### Maximum atomic spin moment and mean nearest-neighbour distance across crystals that contain cobalt

This table gives calculated maximum atomic spin moment and mean nearest-neighbour distance for 7 crystals that contain cobalt. The calculations used PBEsol and were run in VASP 6.6.1.

| crystal | max. spin moment of an atom (μB) | mean nearest-neighbour distance (Å) |
|---|---|---|
| FeCoO2 (P3m1) | 3.63 | 2.096 |
| Mn3Ga2Co6Ge (P-3m1) | 2.76 | 2.425 |
| FeCo6Ni (Pm) | 2.44 | 2.439 |
| Al2Co5 (R-3m) | 1.62 | 2.411 |
| CoNi (Fd-3m) | 1.60 | 2.446 |
| Co2Ni3Cu3 (P4mm) | 1.59 | 2.442 |
| TiV3Co8Sn4 (Pm-3m) | 1.00 | 2.572 |

The mean nearest-neighbour distance mostly goes down as the maximum atomic spin moment goes up. Compare Mn3Ga2Co6Ge and Al2Co5. The maximum atomic spin moment is 2.76 μB for Mn3Ga2Co6Ge and 1.62 μB for Al2Co5, so Mn3Ga2Co6Ge has the larger maximum atomic spin moment. Still, its mean nearest-neighbour distance of 2.425 Å is larger than the 2.411 Å of Al2Co5. TiV3Co8Sn4 has the largest mean nearest-neighbour distance in the table, at 2.572 Å. FeCoO2 has the smallest mean nearest-neighbour distance, at 2.096 Å.